Crystals of the CsCl type that contain rhodium: lattice parameter a and Fermi velocity

Calculated lattice parameter a and Fermi velocity are given for 9 crystals of the CsCl type that contain rhodium. The calculations used LDA and were run in GPAW 26.7.0. The mean atomic mass is not a calculated quantity. It follows directly from the chemical formula.

| crystal | a (Å) | mean atomic mass (u) | mean Fermi velocity (×10⁵ m/s) |
|---|---|---|---|
| InRh | 3.16 | 108.9 | 4.00 |
| FeRh | 2.94 | 79.4 | 2.93 |
| RhPb | 3.30 | 155.1 | 3.63 |
| YRh | 3.35 | 95.9 | 4.84 |
| GaRh | 2.98 | 86.3 | 4.84 |
| HfRh | 3.21 | 140.7 | 5.78 |
| ZnRh | 2.95 | 84.1 | 4.73 |
| ZrRh | 3.23 | 97.1 | 5.70 |
| MnRh | 2.96 | 78.9 | 4.46 |

The lattice parameter a ranges from 2.94 Å for FeRh to 3.35 Å for YRh. A higher mean atomic mass mostly goes with a larger lattice parameter a in this set. A counterexample is HfRh against YRh: its mean atomic mass is higher (140.7 u against 95.9 u), but its lattice parameter a of 3.21 Å is smaller than the 3.35 Å of YRh.